The table lists the surface energy and mean nearest-neighbour distance of 11 films with (11-20) faces, calculated with MACE-MPA-0 in MACE.

```
crystal            crystal structure   film  surface energy (J/m²)  mean nearest-neighbour distance (Å)
TiSbO3(11-20)                    R3m  5.6 Å                 −0.056                                1.913
RbLuSO(11-20)                    R3m  3.7 Å                  0.345                                2.366
GaIn2SbAs2(11-20)               P3m1  8.8 Å                  0.358                                2.606
Ga2SbP(11-20)                   P3m1  6.2 Å                  0.387                                2.429
GaIn2As2P(11-20)                P3m1  4.2 Å                  0.446                                2.489
CaZn2SbAs(11-20)                P3m1  6.4 Å                  0.541                                2.649
LiMg7(11-20)                   P-6m2  7.9 Å                  0.680                                3.119
CoNiSi4(11-20)                  R-3m  5.7 Å                  1.401                                2.303
ZrRuN2(11-20)                   R-3m  4.9 Å                  1.612                                2.114
Co2Pd(11-20)               CdI2 type  6.6 Å                  1.810                                2.424
TiSiC2(11-20)                 P6_3mc  8.0 Å                  1.832                                1.878
```

LiMg7(11-20) marks the upper end of the mean nearest-neighbour distance range with 3.119 Å, and TiSiC2(11-20) the lower end with 1.878 Å. There is no clear relation between surface energy and mean nearest-neighbour distance in this table. Co2Pd(11-20) and TiSiC2(11-20) are close in surface energy, at 1.810 J/m² and 1.832 J/m², yet their mean nearest-neighbour distance differs markedly, 2.424 Å for Co2Pd(11-20) and 1.878 Å for TiSiC2(11-20).